**Crystals of space group Cm: transverse speed of sound and shear modulus**

For 10 crystals of space group Cm, the table gives the transverse speed of sound and shear modulus obtained from PET-OMat-S calculations in UPET 0.3.1.

```
crystal         transverse speed of sound (km/s)  shear modulus (GPa)
Zn7Hg2Te6S3                                1.893                20.45
Al2Ga2InSb5                                2.265                24.95
Zn5Te2Se2S                                 2.232                25.41
AlGa2InSb3As                               2.264                25.69
CaMnSeS                                    2.700                28.74
Al3Ga3Bi2SbAs3                             2.343                28.89
Au4AsP5                                    1.845                28.90
Si7Sn5                                     2.835                33.40
Ga3InAsN3                                  2.923                50.55
Zr2SiC3                                    4.095                92.41
```

In general, a higher shear modulus goes with a higher transverse speed of sound in this table. Compare Au4AsP5 and Al2Ga2InSb5. Although the shear modulus of Au4AsP5 is higher (28.90 GPa against 24.95 GPa), its transverse speed of sound (1.845 km/s) is lower than the 2.265 km/s of Al2Ga2InSb5. Among these crystals, Zr2SiC3 has the highest shear modulus, at 92.41 GPa, while Zn7Hg2Te6S3 has the lowest, at 20.45 GPa.